## Computed formation energy and shear modulus for crystals of space group Cm that contain carbon

Below are 9 crystals of space group Cm that contain carbon. Their formation energy and shear modulus were calculated with MACE-MPA-0. The program was MACE.

| crystal | formation energy (eV/atom) | shear modulus (GPa) |
|---|---|---|
| Si8GeSn2C5 | 0.4003 | 36 |
| Si11GeSn2C2 | 0.2775 | 30 |
| ZrSi3Ge2C2 | 0.0288 | 39 |
| Ta7WSi2C6 | -0.3586 | 101 |
| Hf3Ta5C5 | -0.6946 | 99 |
| Hf2Ta3NbC6 | -0.7860 | 222 |
| YScC3N6 | -0.8056 | 42 |
| Hf3Nb3C5 | -0.8083 | 143 |
| HfTi2Nb3C5N | -0.8821 | 177 |

Compare the formation energy with the shear modulus. Where the formation energy is higher, the shear modulus tends to be lower. The tendency does not hold for Ta7WSi2C6 and YScC3N6. The formation energy of Ta7WSi2C6 is -0.3586 eV/atom, that of YScC3N6 is -0.8056 eV/atom. The shear modulus of Ta7WSi2C6 is 101 GPa, that of YScC3N6 is 42 GPa, so it is higher for Ta7WSi2C6. The formation energy of YScC3N6 is -0.8056 eV/atom, close to the -0.8083 eV/atom of Hf3Nb3C5. Yet the shear modulus of YScC3N6 is 42 GPa, while that of Hf3Nb3C5 is 143 GPa. 3 crystals in the table contain niobium. Their mean shear modulus is 181 GPa. The mean for the others is 58 GPa. Hf2Ta3NbC6 has the highest shear modulus, with 222 GPa. Si11GeSn2C2 has the lowest, with 30 GPa.